Table of Fermi velocity and mean nearest-neighbour distance for crystals that contain cobalt

The table lists the Fermi velocity and mean nearest-neighbour distance of 14 crystals that contain cobalt, calculated with PBEsol in VASP.

| crystal | structure | mean Fermi velocity (×10⁵ m/s) | mean nearest-neighbour distance (Å) |
|---|---|---|---|
| MnCo | R-3m | 3.23 | 2.4149 |
| MnCoPt2 | P3m1 | 2.67 | 2.5355 |
| Fe2CoRu | P4/mmm | 2.39 | 2.4519 |
| CoNiPd2 | P3m1 | 2.84 | 2.4954 |
| Co2PdPt | C2/m | 3.15 | 2.6037 |
| ScNbMnCo | P4mm | 2.87 | 2.6036 |
| CoAg | P4/mmm | 2.82 | 2.6366 |
| TaCo2Cu | P4/mmm | 4.20 | 2.5212 |
| CoAu2Sn | P-6m2 | 2.19 | 2.6353 |
| FeCoPd2 | Heusler | 2.16 | 2.5747 |
| Co2NiCu | R3m | 3.26 | 2.4274 |
| Fe2CoPd | P-6m2 | 2.43 | 2.4933 |
| CoRuSi2 | P4mm | 2.72 | 2.3191 |
| CoCuAgSn | F-43m | 4.58 | 2.6718 |

The values of Fermi velocity and mean nearest-neighbour distance in the table appear unrelated. For the 3 crystals that contain copper, the Fermi velocity averages 4.01 ×10⁵ m/s. The remaining crystals average 2.68 ×10⁵ m/s. At the extremes of Fermi velocity stand CoCuAgSn with 4.58 ×10⁵ m/s and FeCoPd2 with 2.16 ×10⁵ m/s.